Calculated density and volume per atom of crystals of three elements

We calculated the density and volume per atom of 15 crystals of three elements with PBE in VASP 6.6.1 and give the results in the table. The mean atomic mass is not a calculated result. It follows directly from the formula.

| crystal | mean atomic mass (u) | density (g/cm³) | volume per atom (Å³) |
|---|---|---|---|
| La3Si2F (P6/mmm) | 81.98 | 3.9 | 34.5 |
| CaNdAu3 (cubic perovskite) | 155.05 | 9.0 | 28.6 |
| BiSb2Se (P4/mmm) | 132.87 | 7.8 | 28.3 |
| SnPb5S6 (P-3m1) | 112.26 | 7.0 | 26.8 |
| InBiSe2 (P4/mmm) | 120.44 | 7.5 | 26.7 |
| GeSn2Se3 (Immm) | 91.16 | 5.8 | 26.1 |
| GaHgS (P4/mmm) | 100.79 | 6.9 | 24.2 |
| Ga2InO (P4/mmm) | 67.57 | 4.7 | 23.9 |
| TiMoSe4 (Cmmm) | 76.62 | 5.7 | 22.5 |
| PdIrSi4 (Cmmm) | 68.50 | 6.1 | 18.7 |
| GaSi3S2 (P-3m1) | 36.35 | 3.4 | 17.6 |
| ZnBe3Se (P31m) | 34.28 | 3.5 | 16.3 |
| CoOsP3 (Pm) | 68.42 | 7.5 | 15.1 |
| Al3Si2N3 (P3m1) | 22.39 | 3.0 | 12.6 |
| Hf3TiN4 (Pm-3m) | 79.92 | 11.8 | 11.2 |

On the whole, the volume per atom rises with the mean atomic mass: where the mean atomic mass is higher, the volume per atom tends to be larger too. One case against the tendency: InBiSe2 has a mean atomic mass of 120.44 u and La3Si2F one of 81.98 u, but the volume per atom of InBiSe2 (26.7 Å³) is smaller than that of La3Si2F (34.5 Å³). The tendency also breaks for Hf3TiN4 and Ga2InO. The mean atomic mass is higher for Hf3TiN4 (79.92 u) than for Ga2InO (67.57 u), yet the volume per atom is smaller for Hf3TiN4 (11.2 Å³) than for Ga2InO (23.9 Å³). The volume per atom ranges from 11.2 Å³ for Hf3TiN4 up to 34.5 Å³ for La3Si2F.